We calculated the band gap and ionisation energy of 6 films that contain aluminium with PBE, using Quantum ESPRESSO, and collected the results in the table below. Prior to these calculations, the structures were relaxed with LDA.

```
crystal        crystal structure                    film  band gap (eV)  ionisation energy (eV)
LuAl3O6(0001)                  –  9 Å, Lu at the surface           0.58                    1.86
InAlN2(11-20)               P3m1                   9.8 Å           1.08                    5.20
ScAlN2(11-20)              P-6m2                   3.5 Å           1.21                    3.64
AlP(110)             zinc blende                   7.7 Å           1.37                    5.76
YAlO3(11-20)                P3m1                   9.9 Å           2.85                    4.64
Al2O3(0001)                 R-3c                   8.6 Å           4.70                    6.35
```

The calculations placed Al2O3(0001) at the top of the range in ionisation energy, with 6.35 eV, and LuAl3O6(0001) at the bottom, with 1.86 eV. Across the table, the ionisation energy and the band gap mostly increased together. The comparison of InAlN2(11-20) with ScAlN2(11-20) ran counter to this: an ionisation energy of 5.20 eV against 3.64 eV came with a band gap of 1.08 eV against 1.21 eV, so the band gap of InAlN2(11-20) was smaller.